**Computed effective electron mass, effective hole mass, minimum direct gap and volume per atom of crystals that contain oxygen**

I ran LDA+U calculations in SIESTA for 6 crystals that contain oxygen, and the table collects the resulting effective electron mass, effective hole mass, minimum direct gap and volume per atom. These calculations do not show which of the crystals can be made in practice, and some are known only on paper.

| crystal | electron mass (mₑ) | hole mass (mₑ) | minimum direct gap (eV) | volume per atom (Å³) |
|---|---|---|---|---|
| Zr2TiPb3O9 (Pm) | 1.5 | 0.5 | 2.499 | 13.485 |
| BaCu2O2 (I4_1/amd) | 0.4 | 0.9 | 1.748 | 15.562 |
| HfGeO4 (Cmmm) | 0.3 | 1.6 | 1.409 | 10.812 |
| TiGeSn2O8 (Cmm2) | 0.3 | 1.5 | 1.880 | 11.008 |
| ZrGeSn2O8 (Cmm2) | 0.3 | 1.6 | 1.638 | 11.584 |
| SiGeSn2O8 (Cmm2) | 0.2 | 1.5 | 1.194 | 10.262 |

The volume per atom is largest for BaCu2O2, with 15.562 Å³, and smallest for SiGeSn2O8, with 10.262 Å³. The effective electron mass and the volume per atom broadly move together here. A larger effective electron mass usually means a larger volume per atom, though not in every case. An example that does not fit is Zr2TiPb3O9 against BaCu2O2: 1.5 mₑ against 0.4 mₑ in effective electron mass, but 13.485 Å³ against 15.562 Å³ in volume per atom, so the volume per atom of Zr2TiPb3O9 is smaller. Averaged over the 3 entries that contain tin, the volume per atom is 10.951 Å³, compared with 13.286 Å³ for the remaining ones.